Table of mean nearest-neighbour distance and work function for a set of films with (001) faces

For this screening we calculated the mean nearest-neighbour distance and work function of 7 films with (001) faces using r2SCAN as implemented in the unnamed plane-wave code, and the results are collected in the table.

| crystal | crystal structure | film | mean nearest-neighbour distance (Å) | work function (eV) |
|---|---|---|---|---|
| ThN(001) | rock salt | 12.8 Å | 2.506 | 2.05 |
| YSc2N3(001) | Immm | 4.9 Å | 2.274 | 3.52 |
| W(001) | bcc | 6.4 Å | 2.605 | 4.05 |
| NiSi(001) | Pnma | 5.6 Å | 2.230 | 4.36 |
| Cu(001) | fcc | 10.7 Å | 2.499 | 4.50 |
| Co3Ni2Pt(001) | I4_1/amd | 21.0 Å | 2.482 | 4.57 |
| AlAs(001) | rock salt | 13.1 Å | 2.579 | 4.83 |

Across this set, knowing the work function of a crystal says little about its mean nearest-neighbour distance. The largest work function belongs to AlAs(001) and the smallest work function to ThN(001), with 4.83 eV and 2.05 eV respectively.